Calculated values of the maximum gap near the Fermi level and maximum atomic spin moment for 9 point defects in crystals that contain oxygen are summarized below. The calculations used AM05 as implemented in SIESTA. The crystal structures had been relaxed with PBEsol before these calculations.

| crystal | crystal structure | defect | max. gap near the Fermi level (eV) | max. spin moment of an atom (μB) |
|---|---|---|---|---|
| NiO | R-3m | O interstitial, cell of 29 atoms | 0.32 | 1.1 |
| SiGeO4 | Cmmm | 25% N, +2% biaxial strain in the (001) plane | 1.07 | 0.8 |
| GeSn3O8 | Cmmm | Sn vacancy (site 2 of 2), cell of 23 atoms | 1.00 | 0.6 |
| MgSc2O4 | spinel | Mg vacancy, cell of 27 atoms | 3.58 | 0.4 |
| AlGaIn2O6 | P-6m2 | In vacancy, cell of 29 atoms | 1.88 | 0.3 |
| Al4SnO8 | C2/m | 8.33% Pb | 1.73 | 0.3 |
| MgZnGe2O6 | R3 | Zn vacancy, cell of 39 atoms | 3.15 | 0.2 |
| AlGaO3 | – | Hg-doped, sheet, cell of 35 atoms | 1.83 | 0.2 |
| LaAlO3 | R-3c | Cd-doped, cell of 40 atoms | 4.10 | 0.1 |

The values of the maximum gap near the Fermi level span a range between the O interstitial in NiO, at 0.32 eV, and Cd-doped LaAlO3, at 4.10 eV. In general, the maximum atomic spin moment is smaller where the maximum gap near the Fermi level is larger, with some exceptions. The Mg vacancy in MgSc2O4 runs against this trend. Its maximum gap near the Fermi level is larger than that of Hg-doped AlGaO3 (3.58 eV against 1.83 eV), yet its maximum atomic spin moment is larger (0.4 μB against 0.2 μB).